Using SevenNet 0.13.0 with SevenNet-l3i5, the Debye temperature, shear modulus and density were calculated for each of 17 crystals of space group I4/mmm, and the table records the results.

\begin{tabular}{lrrr}
\hline
crystal & elastic Debye temperature (K) & shear modulus (GPa) & density (g/cm³) \\
\hline
BaTiSb2 & 179.1 & 16.29 & 5.7 \\
In2TeO2 & 193.2 & 16.42 & 7.4 \\
Sr4Sb2O & 210.1 & 18.42 & 4.7 \\
Pb3SeS2 & 172.7 & 18.62 & 7.5 \\
Cd4CF4 & 239.2 & 20.70 & 6.9 \\
TiH2 & 475.6 & 28.38 & 3.8 \\
Cu2Pt2Te3S & 216.0 & 29.53 & 9.7 \\
Al2Cl5F & 445.1 & 32.97 & 2.2 \\
LaPt2Si2 & 234.6 & 35.80 & 10.5 \\
Ni9Sn2Sb & 323.9 & 48.67 & 9.5 \\
FeSiGe & 417.3 & 57.49 & 6.5 \\
AlNi7 & 447.6 & 73.44 & 8.3 \\
Mn5CoPt2 & 355.9 & 74.07 & 12.1 \\
CoIrRu2 & 360.4 & 91.56 & 14.0 \\
Ba4ZrTiSn2O12 & 512.0 & 91.62 & 6.4 \\
MnCo5Pt2 & 395.2 & 94.36 & 12.4 \\
Zr2HfN3 & 527.4 & 122.68 & 9.2 \\
\hline
\end{tabular}

- The highest shear modulus in the table belonged to Zr2HfN3, at 122.68 GPa, while BaTiSb2 had the lowest shear modulus, at 16.29 GPa.
- The table showed a tendency for the shear modulus to be higher in crystals whose Debye temperature was higher.
- For TiH2 compared with Mn5CoPt2, the tendency was reversed. The Debye temperature was 475.6 K against 355.9 K, while the shear modulus was 28.38 GPa against 74.07 GPa, so TiH2 had the higher Debye temperature and still the lower shear modulus.
- For the 3 entries that contain cobalt, the mean shear modulus came to 86.66 GPa, whereas the other entries gave 43.65 GPa.